Calculated values of minimum direct gap, electron affinity and ionisation energy for 9 films with (100) faces that contain sulfur follow. Method: HSE06@PBE, program: GPAW. Geometry relaxation was done separately, with r2SCAN.

| crystal | crystal structure | film | minimum direct gap (eV) | electron affinity (eV) | ionisation energy (eV) |
|---|---|---|---|---|---|
| Cd2SeS(100) | Pmn2_1 | 8.4 Å | 2.317 | 4.1 | 6.46 |
| CdBiS2Br(100) | C2/m | 6.6 Å | 1.795 | 3.9 | 5.69 |
| Cd3TeSeS(100) | Imm2 | 6.5 Å | 1.954 | 3.9 | 5.84 |
| Pb7SeS6(100) | C2/m | 8.6 Å | 1.179 | 3.8 | 4.98 |
| CdHgS2(100) | Pmn2_1 | 4.2 Å | 2.768 | 3.8 | 6.57 |
| Zn2CdS3(100) | Cmc2_1 | 11.9 Å | 3.275 | 3.7 | 7.01 |
| Cd3Se2S(100) | I-4m2 | 4.3 Å | 2.734 | 3.6 | 6.32 |
| ZnCd2SeS2(100) | I-4m2 | 4.1 Å | 2.868 | 3.4 | 6.29 |
| RbKS3(100) | Cmc2_1 | 7.4 Å | 2.698 | 2.5 | 5.21 |

Zn2CdS3(100) has the highest ionisation energy in the table, 7.01 eV, and Pb7SeS6(100) the lowest, 4.98 eV. A larger minimum direct gap tends to go with a higher ionisation energy in this set. The trend breaks for ZnCd2SeS2(100) and Cd2SeS(100). Although the minimum direct gap of ZnCd2SeS2(100) is larger, at 2.868 eV against 2.317 eV, its ionisation energy of 6.29 eV is lower than the 6.46 eV of Cd2SeS(100).